Films with (10-11) faces: mean nearest-neighbour distance, work function and density of states near the Fermi level

We calculated the mean nearest-neighbour distance, work function and density of states near the Fermi level of 8 films with (10-11) faces with r2SCAN, using the unnamed code. The results are collected in the table.

```
crystal        crystal structure                     film  mean nearest-neighbour distance (Å)  work function (eV)  DOS within 0.2 eV of the Fermi level (states/eV per atom)
Ni(10-11)                   R-3m                   10.5 Å                               2.4236               4.754                                                       1.07
MgB2(10-11)               P6/mmm                   10.6 Å                               1.9372               3.517                                                       0.23
Ag3Au2(10-11)               R-3m                    9.9 Å                               2.8309               4.540                                                       0.29
BaSi2(10-11)              P6/mmm                   17.3 Å                               2.7045               3.072                                                       0.34
Ti(10-11)                 P6/mmm                   11.4 Å                               2.6589               4.018                                                       1.28
Zr3Hf(10-11)                   –  10 Å, Hf at the surface                               3.0687               3.862                                                       1.31
Pt3Ru2(10-11)               R-3m                    9.4 Å                               2.6277               5.078                                                       1.27
FeSn(10-11)               P6/mmm                   11.5 Å                               2.6112               4.449                                                       0.46
```

The largest work function in the table was found for Pt3Ru2(10-11), at 5.078 eV. The smallest work function was that of BaSi2(10-11), at 3.072 eV. Sorting the crystals by work function did not bring the density of states near the Fermi level into any clear order.